In this section I turn to 21 crystals of three elements. Their density and mean nearest-neighbour distance, as listed below, come from calculations with SevenNet-l3i5 that I carried out in SevenNet. Note that only the mean atomic mass is not calculated here: it is determined by the formula.

```
crystal,structure,density (g/cm³),mean atomic mass (u),mean nearest-neighbour distance (Å)
InBN2,Pmmn,5.368,38,1.63
Co2SiO4,spinel,5.032,30,1.80
Mg2Ti3O8,P6_3mc,3.650,25,1.96
ZrTi3O8,P-4m2,4.016,30,1.98
NaLi4F5,I4/mmm,2.509,15,2.01
BaZnO2,R-3m,4.198,59,2.01
MgV2O4,Cmcm,4.423,27,2.04
AlIn3N4,Pm,6.079,53,2.04
MgCuO2,P-6m2,4.436,30,2.04
LaTaO4,Cmmm,7.043,64,2.07
CrMoN2,P4/mmm,7.661,44,2.12
TiNbN2,Pmm2,6.644,42,2.19
TiCo6Si6,P6/mmm,6.188,44,2.35
LuPt4P2,P4_2/mnm,14.560,145,2.39
BaBiO3,cubic perovskite,7.552,79,2.40
Ho3ScN4,Pm-3m,8.927,74,2.40
Ni4PtGe,P-6m2,11.280,84,2.41
GaW4Se8,F-43m,8.791,111,2.48
In3SbAs2,P3m1,5.335,103,2.71
Cd5Se4S,Immm,6.518,91,2.82
KAgBr2,P-3m1,4.151,77,3.06
```

The mean nearest-neighbour distance ranges from 1.63 Å for InBN2 to 3.06 Å for KAgBr2. Looking down the table, I see that the crystals with a higher mean atomic mass mostly show a larger mean nearest-neighbour distance too. I note an exception in LuPt4P2 and KAgBr2. Although LuPt4P2 has a higher mean atomic mass (145 u) than KAgBr2 (77 u), its mean nearest-neighbour distance of 2.39 Å is smaller than the 3.06 Å found for KAgBr2.